**Crystals that contain sulfur: calculated minimum direct gap and effective hole mass**

The entries of the following table give the minimum direct gap and effective hole mass of 10 crystals that contain sulfur, as computed with PBEsol in Quantum ESPRESSO 7.5. Unlike the other columns, the mean atomic mass does not come from the calculations. It is fixed by the formula of each crystal.

```
crystal,minimum direct gap (eV),mean atomic mass (u),hole mass (mₑ)
Cd7Se6S (Imm2),0.5,92.34,0.14
Zn3BeSeS3 (R3m),1.8,47.54,0.38
Zn5TeS4 (I-4m2),1.1,58.27,0.45
MgZn4S5 (R3m),2.2,44.61,0.46
Zn2Pb2Te2SeS (P3m1),1.3,113.92,0.49
CdSnS2 (R3m),1.3,73.81,0.58
Na3SbS4 (I-43m),1.8,39.87,0.93
MgS2 (Pa-3),2.5,29.48,0.95
NbInS2O2 (P2_1),1.8,50.64,1.48
Ta3VS10 (Pm),0.8,65.31,1.54
```

The minimum direct gap and the mean atomic mass broadly move in opposite directions. Where the minimum direct gap is larger, the mean atomic mass is usually lower. A counterexample is provided by Zn2Pb2Te2SeS, whose minimum direct gap of 1.3 eV is larger than the 0.8 eV of Ta3VS10, while its mean atomic mass of 113.92 u is higher than that of Ta3VS10, which is 65.31 u.